Maximum shift of a host atom, outward shift of the neighbours and defect formation energy of nitrogen vacancies

The table lists 6 nitrogen vacancies with their maximum shift of a host atom, outward shift of the neighbours and defect formation energy. All values were calculated with PBE in VASP 6.6.1.

| crystal | crystal structure | defect | max. shift of a host atom (Å) | mean outward shift of neighbours (Å) | defect formation energy (eV) |
|---|---|---|---|---|---|
| La3Sc2InN6 | P3m1 | N vacancy (site 6 of 6), cell of 35 atoms | 0.3 | 0.2 | 1.6 |
| ZrTiN2 | R-3m | N vacancy (next to 6 Ti), cell of 31 atoms | 0.1 | 0.1 | 2.5 |
| HfTiN2 | Cmmm | N vacancy (site 1 of 4), cell of 23 atoms | 0.2 | 0.1 | 3.0 |
| Hf5CN4 | R-3m | N vacancy (site 1 of 2), cell of 29 atoms | 0.1 | 0.1 | 3.2 |
| ZrHfTi2N4 | I-4m2 | N vacancy (next to 2 Hf, 3 Ti and 1 Zr), cell of 31 atoms | 0.1 | 0.1 | 2.9 |
| Al2GaN3 | Immm | N vacancy (site 2 of 2), cell of 29 atoms | 0.2 | 0.0 | 4.2 |

The defect formation energy is highest for the N vacancy in Al2GaN3 (4.2 eV) and lowest for the N vacancy in La3Sc2InN6 (1.6 eV). In most cases, a crystal with a larger outward shift of the neighbours has a lower defect formation energy. This is a tendency, not a law. Each defect is neutral, and its energy is for exchange of atoms with the pure elements.